# Computed formation energy and mean nearest-neighbour distance for selected crystals of three elements

We calculated the formation energy and mean nearest-neighbour distance for 8 crystals of three elements with RPBE in SIESTA. The results are given in the table. Only the mean atomic mass was independent of the calculations, being fixed by the formula of each crystal.

| crystal | formation energy (eV/atom) | mean nearest-neighbour distance (Å) | mean atomic mass (u) |
|---|---|---|---|
| ZrHfO4 (P2_12_12) | -3.322 | 2.0646 | 56 |
| Rb2PtCl6 (Fm-3m) | -1.459 | 2.6608 | 64 |
| Al2CoRh (P4/mmm) | -0.802 | 2.5570 | 54 |
| HfTiSi4 (F222) | -0.475 | 2.6080 | 56 |
| Sc6BiSb (P-6m2) | -0.389 | 3.2073 | 75 |
| Ga6InSb7 (R3m) | -0.189 | 2.7486 | 99 |
| Lu2ScTl9 (P-3m1) | -0.032 | 3.3860 | 186 |
| Ta3Si3C5 (Cm) | 0.110 | 1.9461 | 62 |

Of all entries, Lu2ScTl9 had the largest mean nearest-neighbour distance (3.3860 Å) and Ta3Si3C5 the smallest mean nearest-neighbour distance (1.9461 Å). When the crystals were compared by mean nearest-neighbour distance and by mean atomic mass, a larger mean nearest-neighbour distance was mostly matched by a higher mean atomic mass. One exception was Al2CoRh. Its mean nearest-neighbour distance of 2.5570 Å was larger than the 1.9461 Å of Ta3Si3C5, but its mean atomic mass of 54 u was lower than the 62 u of Ta3Si3C5.